## Calculated mean nearest-neighbour distance and minimum direct gap for crystals that contain hydrogen

What follows is a table of mean nearest-neighbour distance and minimum direct gap for 16 crystals that contain hydrogen, computed with r2SCAN+D3(BJ) in GPAW.

```
crystal,structure,mean nearest-neighbour distance (Å),minimum direct gap (eV)
MgCdB4H16,Cmm2,1.29,5.1
PbH9C3I,P2_1/m,1.31,3.6
CuH4C5SN3,P2_1,1.23,1.5
RbH,rock salt,2.96,3.3
H2O,P4_2nm,0.98,6.5
ScHO2,P2_1/m,1.53,4.8
LiHF2,R-3m,1.35,9.3
CdH2O2,P-3m1,1.23,2.7
LiH,rock salt,1.98,3.6
HCl,I4mm,1.29,5.9
K2SrH2Br2,P4/mmm,2.82,3.4
HBr,P6_3/mmc,1.94,1.5
Ca2H2BrCl,P4mm,2.51,4.4
K2CaH2Br2,P4/mmm,2.69,4.0
KMgBiH6,P3m1,1.91,3.3
SnH9C3I,P2_1/m,1.29,4.4
```

The mean nearest-neighbour distance is largest for RbH (2.96 Å) and smallest for H2O (0.98 Å). I could not find any clear connection between the mean nearest-neighbour distance and the minimum direct gap in these crystals.